The layer spacing, energy above the bulk and mean nearest-neighbour distance of sheets that contain antimony from calculation

The table lists the layer spacing, energy above the bulk and mean nearest-neighbour distance of 7 sheets that contain antimony, calculated with rVV10 in VASP.

| crystal | form | layer spacing (Å) | energy above the bulk (J/m²) | mean nearest-neighbour distance (Å) |
|---|---|---|---|---|
| SbS2 | 2 layers | 5.241 | 0.6 | 2.34 |
| SnBiSbSe4 | 2 layers | 13.210 | 0.4 | 2.95 |
| SbSe2 | 4 layers | 4.994 | 0.5 | 2.58 |
| GeSb2Te3Se | 2 layers | 13.922 | 0.6 | 2.98 |
| InSbSe3 | 2 layers | 9.424 | 0.4 | 2.83 |
| SnSb2Te4 | 2 layers | 14.082 | 0.5 | 3.12 |
| CdAgSb3 | 3 layers | 8.538 | 0.6 | 2.95 |

- Ordered by mean nearest-neighbour distance, the crystals fall roughly into the same order of layer spacing.
- The trend does not hold for SbSe2 relative to SbS2. The mean nearest-neighbour distance is larger for SbSe2 (2.58 Å) than for SbS2 (2.34 Å), while the layer spacing is smaller for SbSe2 (4.994 Å) than for SbS2 (5.241 Å).
- No crystal in the table exceeds SnSb2Te4 in mean nearest-neighbour distance, at 3.12 Å, and none falls below SbS2, at 2.34 Å.